Minimum optical phonon frequency, shear modulus and bulk modulus for a set of crystals of space group C2/m that contain tin

Values of minimum optical phonon frequency, shear modulus and bulk modulus for 14 crystals of space group C2/m that contain tin are given below. They were calculated with MACE at the MACE-MPA-0 level.

| crystal | min. optical phonon at Γ (cm⁻¹) | shear modulus (GPa) | bulk modulus (GPa) |
|---|---|---|---|
| TiMo2SnS8 | -154.1 | 24 | 45.4 |
| VWSn2S8 | -92.8 | 24 | 38.5 |
| KSn2BiO6 | -76.0 | 28 | 76.4 |
| Sn4TeSeS2 | -37.0 | 19 | 47.4 |
| CuAu2Sn3 | 23.7 | 19 | 73.2 |
| SnPb4Te5 | 31.1 | 20 | 38.0 |
| CuAu3Sn4 | 33.3 | 17 | 72.7 |
| Cu5PtSn6 | 46.2 | 25 | 75.9 |
| Ni3AuSn4 | 61.4 | 37 | 93.2 |
| Sr2HfSnO6 | 74.2 | 81 | 149.9 |
| Ni3Sn2Sb2 | 83.7 | 41 | 98.4 |
| WGeSn | 83.8 | 81 | 165.4 |
| Cd2Sn3O8 | 88.0 | 35 | 104.9 |
| SiGeSn2O8 | 125.4 | 115 | 206.1 |

Crystals with a higher shear modulus mostly have a higher bulk modulus as well. An exception: TiMo2SnS8 has a higher shear modulus than CuAu2Sn3 (24 GPa against 19 GPa), yet its bulk modulus of 45.4 GPa is lower than the 73.2 GPa of CuAu2Sn3. VWSn2S8 and CuAu3Sn4 also break the trend. The shear modulus is higher for VWSn2S8: 24 GPa against 17 GPa. The bulk modulus of VWSn2S8 is nevertheless lower than that of CuAu3Sn4, at 38.5 GPa against 72.7 GPa. SiGeSn2O8 has the highest bulk modulus in the table, at 206.1 GPa. SnPb4Te5 has the lowest, at 38.0 GPa.

The table lists phonon frequencies. A negative entry marks an imaginary frequency. Such a frequency shows that the structure is not stable in this form.